## Calculated values of Young's modulus, mean nearest-neighbour distance and longitudinal speed of sound, crystals that contain thallium

The following 11 crystals that contain thallium were calculated with PET-OMat-S in UPET 0.3.1. The table gives their Young's modulus, mean nearest-neighbour distance and longitudinal speed of sound.

```
crystal,Young's modulus (GPa),mean nearest-neighbour distance (Å),longitudinal speed of sound (km/s)
LaTlO3 (cubic perovskite),105.0,2.330,4.67
InTlTe2 (I4/mcm),20.3,3.059,2.03
Cr2TlBiO6 (Pmm2),90.3,1.990,3.86
Lu3TlC (Pm-3m),177.2,2.587,4.08
ZnTlAsSe (R3m),53.2,2.557,3.38
Tl2MoO6 (P-31m),145.0,2.019,5.10
La3ZnTl2 (P-3m1),32.2,3.354,2.67
InTlCu2Se2S2 (C2),54.6,2.414,3.75
RbTl6Au4 (P-6m2),17.8,3.046,1.93
TlMo3N (Pm-3m),269.2,2.271,5.62
ScTl3C3 (P6_3/mmc),96.1,2.362,3.74
```

The longitudinal speed of sound mostly decreases as the mean nearest-neighbour distance increases, with some exceptions. Compare Lu3TlC and ScTl3C3: the mean nearest-neighbour distance is 2.587 Å for Lu3TlC and 2.362 Å for ScTl3C3, so Lu3TlC has the larger mean nearest-neighbour distance. Its longitudinal speed of sound is nevertheless higher, at 4.08 km/s against 3.74 km/s. Likewise, LaTlO3 has a larger mean nearest-neighbour distance than Cr2TlBiO6 (2.330 Å and 1.990 Å), while its longitudinal speed of sound of 4.67 km/s is higher than the 3.86 km/s found for Cr2TlBiO6. The largest and smallest values of mean nearest-neighbour distance are found for La3ZnTl2 (3.354 Å) and Cr2TlBiO6 (1.990 Å) respectively.